**Crystals of space group P4/m: lattice parameter a, Debye temperature and elastic constant C13**

For 14 crystals of space group P4/m I have computed the lattice parameter a, Debye temperature and elastic constant C13 with MACE-MPA-0, using MACE 0.3.16. The results are collected in the table below.

| crystal | a (Å) | elastic Debye temperature (K) | C13 (GPa) |
|---|---|---|---|
| Li2TaAsO6 | 5.2369 | 648.9 | 59 |
| Li2TaNbO6 | 5.4367 | 599.5 | 57 |
| Li2BiSbO6 | 5.5322 | 450.1 | 49 |
| HfCd2SnO6 | 5.6359 | 434.7 | 113 |
| Sr2HfTiO6 | 5.6596 | 560.4 | 105 |
| Sr2NbSnO6 | 5.7549 | 479.6 | 79 |
| Sr2HfNbO6 | 5.7668 | 484.9 | 96 |
| Sr2ZrNbO6 | 5.7827 | 514.0 | 97 |
| Sr2ZrHfO6 | 5.8124 | 521.9 | 93 |
| Sr2HfPbO6 | 5.8644 | 430.4 | 86 |
| Sr2ZrPbO6 | 5.8943 | 441.6 | 81 |
| Fe5CuRh4 | 6.6860 | 319.1 | 176 |
| Fe5NiRh4 | 6.6867 | 331.4 | 178 |
| Fe5Rh4Ir | 6.7543 | 323.1 | 187 |

No crystal in the table exceeds Fe5Rh4Ir in elastic constant C13 (187 GPa), and none falls below Li2BiSbO6 (49 GPa). There is a tendency, though not a strict one, for the lattice parameter a to increase with the elastic constant C13. A counterexample: HfCd2SnO6 (elastic constant C13 113 GPa, lattice parameter a 5.6359 Å) and Sr2ZrPbO6 (elastic constant C13 81 GPa, lattice parameter a 5.8943 Å). The elastic constant C13 of HfCd2SnO6 is higher, yet its lattice parameter a is smaller. The mean elastic constant C13 is 180 GPa for the 3 crystals that contain iron and 83 GPa for all the others.